## Table of point defects in crystals that contain aluminium with outward shift of the neighbours and maximum shift of a host atom

Below are 10 point defects in crystals that contain aluminium. The columns give their outward shift of the neighbours and maximum shift of a host atom. These values come from PET-OMat-S+D3(BJ) calculations in UPET 0.3.1.

| crystal | crystal structure | defect | mean outward shift of neighbours (Å) | max. shift of a host atom (Å) |
|---|---|---|---|---|
| Al4In3As7 | R3m | As vacancy (site 5 of 7), cell of 41 atoms | −0.33 | 0.43 |
| Li2AlFeO4 | Pmn2_1 | O vacancy (site 1 of 3), cell of 31 atoms | 0.49 | 1.06 |
| Al2GaB3N6 | Cm | B vacancy (site 2 of 3), cell of 35 atoms | 0.33 | 0.37 |
| NbAlO4 | C2/m | O vacancy (site 1 of 4), cell of 35 atoms | −0.02 | 0.18 |
| Al3Ga2AsP4 | R3m | As-on-Al antisite (site 3 of 3), cell of 30 atoms | 0.12 | 0.13 |
| ScAlCu2O4 | P2/m | Cu-on-Sc antisite, cell of 32 atoms | −0.01 | 0.08 |
| Al3InAs4 | R3m | In-on-Al antisite (site 3 of 3), cell of 32 atoms | 0.13 | 0.15 |
| YScAlN3 | P3m1 | N vacancy (next to 3 Sc and 3 Y), cell of 23 atoms | 0.04 | 0.05 |
| Al2InAsP2 | P3m1 | In-on-As antisite, cell of 54 atoms | 0.16 | 0.18 |
| AlIn5N6 | P3m1 | Al-on-In antisite (site 2 of 5), cell of 36 atoms | −0.22 | 0.24 |

The O vacancy in Li2AlFeO4 has the largest maximum shift of a host atom in the table, at 1.06 Å. The N vacancy in YScAlN3 has the smallest, at 0.05 Å. Knowing the outward shift of the neighbours does not help to predict the maximum shift of a host atom for these crystals.